## Table of lattice parameter c and c-axis Drude plasma energy for crystals of space group I4mm that contain molybdenum

The 7 crystals of space group I4mm that contain molybdenum below are listed with their lattice parameter c and c-axis Drude plasma energy, computed by PBEsol in Quantum ESPRESSO. The column of mean atomic mass is obtained directly from the composition.

| crystal | mean atomic mass (u) | c (Å) | c-axis Drude plasma energy (eV) |
|---|---|---|---|
| NbWMo | 124 | 9.5686 | 6.76 |
| TaWMo | 154 | 9.5718 | 6.57 |
| TaNbMo | 123 | 9.7408 | 6.14 |
| NbVMo | 80 | 9.4130 | 5.89 |
| TiNbMo | 79 | 9.5774 | 4.30 |
| TiTaMo | 108 | 9.5578 | 3.97 |
| MoSiGe | 66 | 8.0001 | 2.59 |

NbWMo has the highest c-axis Drude plasma energy in the table, 6.76 eV. The lowest is that of MoSiGe, 2.59 eV. The table shows a broad positive relation between mean atomic mass and c-axis Drude plasma energy: a higher mean atomic mass usually accompanies a higher c-axis Drude plasma energy. The trend does not hold for TaWMo relative to NbWMo: mean atomic mass 154 u against 124 u, c-axis Drude plasma energy 6.57 eV against 6.76 eV. The crystal with the higher mean atomic mass thus has the lower c-axis Drude plasma energy. Within the table, the 4 crystals that contain niobium show a mean c-axis Drude plasma energy of 5.77 eV, compared with 4.38 eV for those that do not.